The table lists maximum atomic spin moment and maximum gap near the Fermi level for 13 point defects in crystals that contain oxygen. All values are calculated with HISS in the unnamed plane-wave code. Structures were relaxed beforehand with r2SCAN.

```
crystal    crystal structure                               defect  max. spin moment of an atom (μB)  max. gap near the Fermi level (eV)
Ba2LaRuO6                P-1            S-doped, cell of 40 atoms                               2.0                                2.63
LiRuBi2O6             P2_1/c  Bi-on-Li antisite, cell of 40 atoms                               1.9                                1.41
TiO2                  rutile                             3.12% Br                               0.6                                2.94
PbO2                    Pbcn           In-doped, cell of 24 atoms                               0.5                                1.00
ScNbO4                  P2/c           Ge-doped, cell of 48 atoms                               0.4                                4.18
TiAl2O5                 Cmcm           Zn-doped, cell of 48 atoms                               0.4                                3.95
Ti3PbO7               P2_1/m           In-doped, cell of 44 atoms                               0.3                                3.10
SiO2                  P3_221           Bi-doped, cell of 27 atoms                               0.3                                4.42
Sr3V2O8                 R-3m           Na-doped, cell of 26 atoms                               0.3                                4.04
PbTiO3                  P4mm            P-doped, cell of 40 atoms                               0.3                                2.73
Sr3GeO5                P-43m           Al-doped, cell of 36 atoms                               0.3                                4.19
ZnGeO3                  Pnma           In-doped, cell of 40 atoms                               0.2                                4.27
BaGeB2O6                 R-3           Ga-doped, cell of 70 atoms                               0.1                                6.50
```

On the whole, the larger the maximum gap near the Fermi level, the smaller the maximum atomic spin moment. An exception is Ge-doped ScNbO4: its maximum gap near the Fermi level is larger than that of P-doped PbTiO3 (4.18 eV against 2.73 eV), yet its maximum atomic spin moment is larger (0.4 μB against 0.3 μB). Maximum atomic spin moment ranges from 0.1 μB for Ga-doped BaGeB2O6 to 2.0 μB for S-doped Ba2LaRuO6.